Below are 10 crystals that contain oxygen with their mean nearest-neighbour distance and static permittivity, each calculated with PBE using VASP 6.6.1.

```
crystal   structure  mean nearest-neighbour distance (Å)  static relative permittivity
SrZrO3       I4/mcm                                2.210                          58.6
GeO2       I4_1/amd                                1.892                          12.8
Zr2N2O       I4/mmm                                2.049                          15.7
SrHfO3         Imma                                2.177                          35.5
SnSiO4       Pmn2_1                                1.875                          13.9
AlAsO3          R3m                                1.853                           9.5
LuScO3         P3m1                                2.159                          24.5
AlIn2BO6        R32                                1.674                          20.3
KNbSO2         P4mm                                2.207                         219.4
CeHf3O8       Pm-3m                                2.225                          45.7
```

The largest mean nearest-neighbour distance belongs to CeHf3O8, the smallest to AlIn2BO6. Mean nearest-neighbour distance and static permittivity mostly rise together here. One exception: GeO2 has a larger mean nearest-neighbour distance than AlIn2BO6 (1.892 Å against 1.674 Å), while its static permittivity is lower (12.8 against 20.3).